### Work function, density of states near the Fermi level, mean nearest-neighbour distance and surface energy for films that contain nickel

Given below: work function, density of states near the Fermi level, mean nearest-neighbour distance and surface energy of 7 films that contain nickel. All values were calculated with WC, using SIESTA 5.4.2.

| crystal | crystal structure | film | work function (eV) | DOS within 0.2 eV of the Fermi level (states/eV per atom) | mean nearest-neighbour distance (Å) | surface energy (J/m²) |
|---|---|---|---|---|---|---|
| CoNi2(0001) | P-3m1 | 6.0 Å | 4.8 | 1.37 | 2.416 | 2.441 |
| ZnNi(110) | P4/mmm | 5.8 Å | 4.5 | 0.54 | 2.433 | 2.262 |
| NiCu(110) | P4/mmm | 14.0 Å | 4.9 | 1.60 | 2.445 | 2.519 |
| FeNi(110) | P4/mmm | 5.2 Å | 4.4 | 1.02 | 2.446 | 3.066 |
| NiRu(11-20) | R-3m | 5.2 Å | 4.3 | 2.10 | 2.450 | 3.155 |
| KNi2Se2(100) | I4/mmm | 7.7 Å | 3.8 | 1.09 | 2.525 | 0.482 |
| NiTe(10-10) | NiAs type | 3.4 Å | 4.3 | 0.69 | 2.598 | 0.784 |

In most cases, the crystal with the larger mean nearest-neighbour distance has the smaller work function. This does not hold for NiCu(110) and CoNi2(0001). The mean nearest-neighbour distance of NiCu(110), 2.445 Å, exceeds the 2.416 Å of CoNi2(0001), but the work function of NiCu(110) is larger: 4.9 eV against 4.8 eV. The largest work function belongs to NiCu(110), at 4.9 eV. The smallest belongs to KNi2Se2(100), at 3.8 eV.